Calculated minimum optical phonon frequency, volume per atom and maximum zone-centre phonon frequency without LO shift of crystals that contain strontium

The table lists minimum optical phonon frequency, volume per atom and maximum zone-centre phonon frequency without LO shift for 7 crystals that contain strontium, calculated with MACE-MPA-0 in MACE. The mean atomic mass is not a calculated result. It follows from the chemical formula.

```
crystal,structure,min. optical phonon at Γ (cm⁻¹),mean atomic mass (u),volume per atom (Å³),"max. phonon at Γ, no LO shift (cm⁻¹)"
SrPbBi4O8,Amm2,-66.0,89.9,17.5,482.64
SrGeO3,R32,-59.0,41.6,13.3,714.75
SrSc2ZrO6,P4/mmm,-247.0,36.5,13.0,830.91
BaSrHf2O6,I-42m,-40.5,67.8,14.4,769.42
SrPt2PbO6,P-6m2,-144.2,78.1,14.8,598.44
Sr2TaAlTe6,C2/m,-43.6,114.9,31.9,229.94
SrPBr,I4mm,49.5,66.2,31.4,330.03
```

A higher maximum zone-centre phonon frequency without LO shift mostly goes with a smaller volume per atom in this set. The tendency does not hold in every case. Compare BaSrHf2O6 and SrGeO3: the former has the higher maximum zone-centre phonon frequency without LO shift (769.42 cm⁻¹ against 714.75 cm⁻¹), but its volume per atom is larger (14.4 Å³ against 13.3 Å³). Of all entries, Sr2TaAlTe6 has the largest volume per atom, 31.9 Å³, and SrSc2ZrO6 the smallest volume per atom, 13.0 Å³.

The table reports imaginary phonon frequencies as negative values. Any such value shows that the structure is not stable in its present form.